Densities of states near the Fermi level computed for a set of crystals of space group Pm that contain nitrogen

This table holds the densities of states near the Fermi level for 11 crystals of space group Pm that contain nitrogen. None of it is measured: the numbers were computed with PBE, using VASP. The mean atomic mass is not a calculated result. It follows directly from the formula.

```
crystal     DOS within 0.2 eV of the Fermi level (states/eV per atom)  mean atomic mass (u)
Ga4SbAs2N                                                        0.10                    71
Al4SbAs2N                                                        0.11                    49
In4SbAs2N                                                        0.12                    93
Ga3InAs2N2                                                       0.13                    63
Ta2WCN2                                                          0.14                    98
Ta2NbCN2                                                         0.23                    82
MgPt3N3F3                                                        0.33                    71
TiTa2CN2                                                         0.37                    75
ZrTa2CN2                                                         0.44                    82
Nb4CN3                                                           0.45                    53
Hf2Ti2CN                                                         0.56                    80
```

The highest density of states near the Fermi level belongs to Hf2Ti2CN, with 0.56 states/eV per atom, and the lowest density of states near the Fermi level to Ga4SbAs2N, with 0.10 states/eV per atom. Do not look for a trend between the mean atomic mass and the density of states near the Fermi level here, because the table does not show one. Averaged over the 4 crystals that contain arsenic, the density of states near the Fermi level is 0.12 states/eV per atom, compared with 0.36 states/eV per atom for the remaining ones. Do not expect a clean trend down the group here: in Al4SbAs2N 0.11 states/eV per atom, Ga4SbAs2N 0.10 states/eV per atom, In4SbAs2N 0.12 states/eV per atom the density of states near the Fermi level neither rises nor falls throughout.

Keep in mind that these calculations say nothing about whether every one of these crystals can actually be made. Some exist only on paper.